### Calculated values: maximum atomic spin moments of crystals of three elements

For 18 crystals of three elements, the table gives the maximum atomic spin moments as calculated with PBEsol in SIESTA 5.4.2. The calculations use structures previously relaxed with PBE. The column of mean atomic mass comes from the formula, not from the calculations.

```
crystal,structure,max. spin moment of an atom (μB),mean atomic mass (u)
InCoNi,P6_3/mmc,0.792,77.48
Ru4SiGe,P-6m2,0.626,84.17
FeCoNi,P2/m,2.635,57.82
MnHI,P6_3/mmc,4.549,60.95
ScZr2V,Pmm2,1.672,69.59
Fe2Co2Ni,Imm2,2.624,57.65
CoNiCu,I4mm,1.680,60.39
Fe3Cu3Sn2,P-6m2,2.474,74.45
Cr2CdS4,spinel,2.915,49.23
FeNi5O6,C2/m,3.756,37.11
V4GaS8,F-43m,1.215,40.77
CoNiCu,Imm2,1.697,60.39
MnGaGe,P4/nmm,2.160,65.76
Mn2PBr,Cm,3.718,55.19
HfCoNi,P-4m2,0.453,98.71
TaCrO4,Cmcm,2.787,49.49
NbCrO4,Cmcm,2.768,34.82
KCo2Hg9,P6/mmm,1.364,163.52
```

In general, the mean atomic mass is lower for crystals whose maximum atomic spin moment is larger. Compared with V4GaS8, MnHI has the larger maximum atomic spin moment (4.549 μB against 1.215 μB), yet its mean atomic mass is higher, at 60.95 u against 40.77 u.